Calculations with r2SCAN in the unnamed plane-wave code supply the band gap and net spin moment per atom of 6 crystals that contain antimony, which the following table sets side by side. The formula alone fixes the mean atomic mass, so this column is not a computed result.

| crystal | structure | mean atomic mass (u) | band gap (eV) | net moment per atom (μB) |
|---|---|---|---|---|
| Co3Cu3Sb2 | P-4m2 | 76.4 | 0.000 | 0.543 |
| MnCuSb | I-4m2 | 80.1 | 0.000 | 0.000 |
| TbNiSb | half-Heusler | 113.1 | 0.494 | 2.000 |
| FeSbO4 | Cmmm | 40.3 | 1.547 | 0.000 |
| NiSb2O6 | P-31m | 44.2 | 1.942 | 0.222 |
| FeSbO4 | I-4m2 | 40.3 | 2.392 | 0.000 |

The table shows an opposing tendency: a higher mean atomic mass usually goes with a smaller band gap. Compare TbNiSb with Co3Cu3Sb2. The mean atomic mass is higher for TbNiSb, 113.1 u against 76.4 u, and still the band gap of TbNiSb is larger: 0.494 eV against 0.000 eV. The mean band gap reaches 1.960 eV in the 3 crystals that contain oxygen and 0.165 eV in the remaining crystals.